Films with (001) faces and their calculated electron affinity, band gap and ionisation energy

We calculated the electron affinity, band gap and ionisation energy of 11 films with (001) faces with HSE06 as implemented in VASP 6.6.1, and the table that follows reports the values obtained. The crystal structures were taken from an earlier relaxation with PBE.

| crystal | crystal structure | film | electron affinity (eV) | band gap (eV) | ionisation energy (eV) |
|---|---|---|---|---|---|
| V2Sn3O10(001) | – | 8 Å, V at the surface | 4.2 | 3.21 | 7.45 |
| Si2SnO6(001) | – | 8 Å, Sn at the surface | 4.2 | 1.62 | 5.78 |
| CsI3(001) | Pnma | 5.2 Å | 3.8 | 3.03 | 6.85 |
| PbTe(001) | rock salt | 9.8 Å | 3.6 | 1.32 | 4.93 |
| Ge(001) | P4_32_12 | 9.0 Å, H-capped | 3.6 | 1.89 | 5.44 |
| Hg2As3I(001) | C2/c | 4.2 Å | 3.5 | 1.97 | 5.51 |
| TiO2(001) | P4_2/mnm | 8.9 Å | 3.4 | 4.03 | 7.40 |
| ZrTiO4(001) | – | 8 Å, O at the surface | 3.3 | 3.95 | 7.20 |
| ScN(001) | rock salt | 13.6 Å | 3.1 | 0.98 | 4.06 |
| Na2InCuP2(001) | P-4m2 | 14.2 Å | 1.8 | 0.80 | 2.56 |
| MgO(001) | rock salt | 17.0 Å | 1.4 | 4.98 | 6.40 |

The ionisation energy spans a range from 2.56 eV for Na2InCuP2(001) up to 7.45 eV for V2Sn3O10(001). Crystals with a higher ionisation energy tend to have a larger band gap as well, although the trend is not strict. An exception to the trend appears when V2Sn3O10(001) is compared with MgO(001). The ionisation energy of V2Sn3O10(001), 7.45 eV, is higher than that of MgO(001), 6.40 eV, and still its band gap is smaller, 3.21 eV against 4.98 eV. If only the 5 crystals that contain oxygen are considered, the average ionisation energy is 6.85 eV, whereas the other crystals give an average of 4.89 eV.